**Crystals that contain zirconium: calculated formation energy and density of states near the Fermi level**

The table below lists the formation energy and density of states near the Fermi level of 10 crystals that contain zirconium, all calculated with PBEsol in GPAW.

```
crystal,structure,formation energy (eV/atom),DOS within 0.2 eV of the Fermi level (states/eV per atom)
ZrCu2Bi2,P-3m1,-0.100,0.42
SrZrTi2O6,P4/mmm,-2.861,0.48
Zr2HfCN2,I4/mmm,-1.664,0.26
ScZrCo4,F-43m,-0.385,1.07
ZrHfGeSe6,P3m1,-0.697,0.37
ZrTe,Pnma,-0.963,0.39
Zr3Ta2,P3m1,0.210,1.44
Zr2Ta3,R-3m,0.119,1.64
ZrNbFe2,Amm2,-0.055,1.25
ZrCu5,F-43m,-0.140,0.57
```

The formation energy ranges from -2.861 eV/atom for SrZrTi2O6 to 0.210 eV/atom for Zr3Ta2. Sorting the crystals by density of states near the Fermi level reveals a general tendency for the formation energy to be higher where the density of states near the Fermi level is higher. A counterexample is provided by SrZrTi2O6, whose density of states near the Fermi level of 0.48 states/eV per atom is higher than the 0.37 states/eV per atom of ZrHfGeSe6, while its formation energy of -2.861 eV/atom is lower than that of ZrHfGeSe6, which is -0.697 eV/atom.